Density, Fermi velocity and volume per atom for crystals that contain molybdenum

The density, Fermi velocity and volume per atom given below for 11 crystals that contain molybdenum were obtained from AM05 calculations performed with SIESTA 5.4.2. Unlike the other columns, the mean atomic mass is obtained from the formula alone and not from the calculations.

```
crystal,structure,mean atomic mass (u),density (g/cm³),mean Fermi velocity (×10⁵ m/s),volume per atom (Å³)
Ti2AlMo,Heusler,54.67,5.827,3.208,15.6
LiMoO2,R-3m,33.72,6.299,6.709,8.9
TiMoN2,P-6m2,42.96,7.449,2.734,9.6
Ti2RuMo,Heusler,73.19,8.274,4.851,14.7
NbMoCN,P3m1,53.72,8.478,3.436,10.5
AlMo3,Fm-3m,78.71,8.677,4.552,15.1
MoN,WC type,54.98,9.206,6.399,9.9
NbMo2,CdI2 type,94.94,9.584,5.786,16.4
WMoN2,Pmm2,76.95,12.764,5.650,10.0
TaMo2,Fmmm,124.28,12.883,7.648,16.0
NiRuWMo,Pmm2,109.89,13.335,3.480,13.7
```

The values of volume per atom span the interval between 8.9 Å³, for LiMoO2, and 16.4 Å³, for NbMo2. On the whole, the mean atomic mass tends to be higher where the volume per atom is larger. Ti2AlMo and WMoN2 provide a counterexample. The volume per atom of Ti2AlMo is larger (15.6 Å³ against 10.0 Å³), but the mean atomic mass of Ti2AlMo is lower (54.67 u against 76.95 u). A comparison of NbMoCN with MoN gives a further counter-example. Despite its larger volume per atom (10.5 Å³, against 9.9 Å³ for MoN), NbMoCN shows a mean atomic mass of 53.72 u, which is lower than the value of 54.98 u obtained for MoN. Of the crystals listed, 4 contain nitrogen. Their volume per atom averages 10.0 Å³, whereas the remaining crystals average 14.3 Å³.